### Manganese-doped crystals that contain tungsten: substitution energy, maximum atomic spin moment, distance to the site's neighbours and density of states near the Fermi level

This table shows the substitution energy, maximum atomic spin moment, distance to the site's neighbours and density of states near the Fermi level of 6 manganese-doped crystals that contain tungsten. None of the values is measured: all were calculated in the unnamed plane-wave code with r2SCAN.

| crystal | crystal structure | defect | substitution energy (eV) | max. spin moment of an atom (μB) | mean distance to neighbours (Å) | DOS within 0.4 eV of the Fermi level (states/eV per atom) |
|---|---|---|---|---|---|---|
| WSi2 | I4/mmm | Mn-doped, cell of 27 atoms | 1.31 | 3.68 | 2.63 | 0.222 |
| ThWB4 | Cmmm | Mn-doped, cell of 24 atoms | 0.04 | 3.15 | 2.45 | 0.261 |
| VWN2 | Imm2 | Mn-doped, cell of 32 atoms | 1.18 | 3.50 | 2.20 | 0.402 |
| Ti3Al8W | Amm2 | Mn-doped, cell of 36 atoms | 1.03 | 3.34 | 2.79 | 0.467 |
| WMo | C2/m | Mn-doped, cell of 24 atoms | 0.46 | 3.28 | 2.74 | 0.529 |
| Pt2WMo | Pmm2 | Mn-doped, cell of 32 atoms | -0.16 | 3.81 | 2.79 | 0.568 |

The density of states near the Fermi level and the substitution energy tend to move in opposite directions: where the density of states near the Fermi level is higher, the substitution energy is mostly lower. We should not read too much into this tendency. For Mn-doped Ti3Al8W the density of states near the Fermi level is 0.467 states/eV per atom and for Mn-doped ThWB4 it is 0.261 states/eV per atom, so Mn-doped Ti3Al8W has the higher density of states near the Fermi level. Its substitution energy, however, is higher, at 1.03 eV against 0.04 eV. Of all the crystals listed, Mn-doped WSi2 has the highest substitution energy, at 1.31 eV. The lowest substitution energy belongs to Mn-doped Pt2WMo, at -0.16 eV. Each defect is neutral, and its energy is calculated for an exchange of atoms with the pure elements.